The following values of minimum direct gap and ionisation energy were calculated for 11 films that contain tin with PBEsol, using CP2K. The calculations used structures previously relaxed with PBE.

| crystal | crystal structure | film | minimum direct gap (eV) | ionisation energy (eV) |
|---|---|---|---|---|
| Ge3Sn(11-20) | R3m | 4.2 Å, H-capped | 1.84 | 4.9 |
| HfSnO4(010) | Cmmm | 10.3 Å | 1.02 | 7.1 |
| Si4GeSn(100) | Imm2 | 4.0 Å, H-capped | 1.46 | 4.8 |
| SrSnSe2(11-20) | R-3m | 8.8 Å | 1.49 | 4.1 |
| Sr2TiSnO6(100) | I4/m | 5.7 Å | 3.02 | 5.5 |
| CdSnO3(001) | C2/m | 21.6 Å | 0.77 | 7.3 |
| SnSe(001) | rock salt | 12.1 Å | 0.43 | 4.2 |
| Si2Ge3Sn(11-20) | P3m1 | 6.1 Å, H-capped | 1.40 | 4.4 |
| ZnSnO3(0001) | R-3 | 9.5 Å | 1.85 | 7.1 |
| SnSiO4(010) | Cmmm | 9.8 Å | 1.24 | 7.0 |
| MgSn2O3(010) | P2_1/m | 6.0 Å | 1.64 | 4.6 |

Of the crystals listed, Sr2TiSnO6(100) has the largest minimum direct gap (3.02 eV) and SnSe(001) the smallest minimum direct gap (0.43 eV). Within this set, the ionisation energy does not follow the minimum direct gap in any clear way. Ge3Sn(11-20) and ZnSnO3(0001) match closely in minimum direct gap (1.84 eV, 1.85 eV) but not in ionisation energy (4.9 eV, 7.1 eV).